For 9 aluminium-doped crystals, the table gives change in volume per atom, density of states near the Fermi level and distance to the site's neighbours. The values come from PBEsol calculations that I run in VASP 6.6.1.

| crystal | crystal structure | defect | change in volume (%) | DOS within 0.4 eV of the Fermi level (states/eV per atom) | mean distance to neighbours (Å) |
|---|---|---|---|---|---|
| GaW3 | Pm-3n | Al-doped, cell of 32 atoms | 0.054 | 0.38 | 2.766 |
| In3AsP2 | I4/mmm | Al-doped, cell of 30 atoms | -1.221 | 0.46 | 2.605 |
| GaFe3 | P6_3/mmc | Al-doped, cell of 24 atoms | 0.109 | 0.79 | 2.557 |
| YNi2Si2 | I4/mmm | Al-doped, cell of 25 atoms | 1.194 | 0.61 | 2.380 |
| HfN | rock salt | Al-doped, cell of 32 atoms | -1.303 | 0.28 | 2.117 |
| TaSiC2 | P3m1 | Al-doped, cell of 36 atoms | 0.850 | 0.27 | 2.044 |
| Si6GeC5 | Pmm2 | Al-doped, cell of 48 atoms | 0.788 | 0.06 | 2.009 |
| K2ZrWO6 | P4/mmm | Al-doped, cell of 40 atoms | -2.711 | 0.12 | 1.985 |
| Ag5Pb2O6 | P-31m | Al-doped, cell of 26 atoms | -6.414 | 0.08 | 1.966 |

Al-doped GaFe3 has the highest density of states near the Fermi level in the table, 0.79 states/eV per atom, and Al-doped Si6GeC5 the lowest, 0.06 states/eV per atom. As a rule, though not a strict one, a crystal with a larger distance to the site's neighbours also has a higher density of states near the Fermi level. Against this tendency, Al-doped GaW3 has a larger distance to the site's neighbours than Al-doped GaFe3 (2.766 Å against 2.557 Å) and yet a lower density of states near the Fermi level (0.38 states/eV per atom against 0.79 states/eV per atom).